The table below collects the Young's modulus, bulk modulus and volume per atom of 12 crystals that contain oxygen, all of which were calculated at the PET-OMat-S level with UPET. Calculations of this kind do not show whether all of these crystals can be made, and some of them exist only on paper.

```
crystal	Young's modulus (GPa)	bulk modulus (GPa)	volume per atom (Å³)
HfNb2O6 (C222)	28.1	65	24.462
CsYZr2O6 (P4/mmm)	182.3	150	14.435
Li2VSbO6 (P4/m)	243.5	152	10.681
Hf2FeAgO6 (R3)	149.1	157	12.380
Ca2TaVO6 (P4/mmm)	199.6	164	12.549
GaInO3 (P6_3/mmc)	190.1	166	12.014
Cu2WSnO6 (R-3)	206.3	177	11.441
ZnAl2O4 (spinel)	266.0	190	9.768
ZrO2 (Pca2_1)	248.3	191	11.597
Ti3TaO8 (Cmmm)	264.2	213	11.080
IrRu2MoO8 (Cmm2)	254.5	233	11.009
Ir3WO8 (Immm)	251.6	254	11.246
```

At one end of the range of bulk moduli stands Ir3WO8 with 254 GPa, at the other HfNb2O6 with 65 GPa. In most of these crystals a higher bulk modulus is matched by a higher Young's modulus, although this holds as a tendency rather than a rule. One pair that goes against it is GaInO3 and Li2VSbO6. Although GaInO3 has the higher bulk modulus, 166 GPa compared with 152 GPa, its Young's modulus of 190.1 GPa is lower than the 243.5 GPa of Li2VSbO6.